Calculated mean nearest-neighbour distance, minimum direct gap and effective electron mass of 9 crystals of space group I-42m. Method r2SCAN, program unnamed.

| crystal | mean nearest-neighbour distance (Å) | minimum direct gap (eV) | electron mass (mₑ) |
|---|---|---|---|
| TaCu3S4 | 2.2945 | 0.91 | 0.5 |
| Ga4SbAsP2 | 2.4314 | 0.99 | 0.1 |
| ZrHf2SnSe8 | 2.6202 | 1.07 | 0.6 |
| BaNa2SiTe4 | 2.7888 | 1.39 | 0.4 |
| ZrHf2SnS8 | 2.4839 | 1.59 | 0.6 |
| Mg2InAgS4 | 2.4696 | 2.22 | 0.2 |
| LuScAl2O6 | 1.9276 | 3.50 | 1.2 |
| Zr3TiO8 | 1.9808 | 3.99 | 2.7 |
| ZrHf2SnO8 | 2.0308 | 4.55 | 0.9 |

Where minimum direct gap is larger, effective electron mass is mostly larger as well. Mg2InAgS4 and ZrHf2SnSe8 go against this. Mg2InAgS4 has the larger minimum direct gap (2.22 eV against 1.07 eV) but a smaller effective electron mass (0.2 mₑ against 0.6 mₑ).

The largest effective electron mass belongs to Zr3TiO8 at 2.7 mₑ, the smallest effective electron mass to Ga4SbAsP2 at 0.1 mₑ. Averaged over the 3 crystals that contain oxygen, effective electron mass is 1.6 mₑ. The remaining crystals average 0.4 mₑ.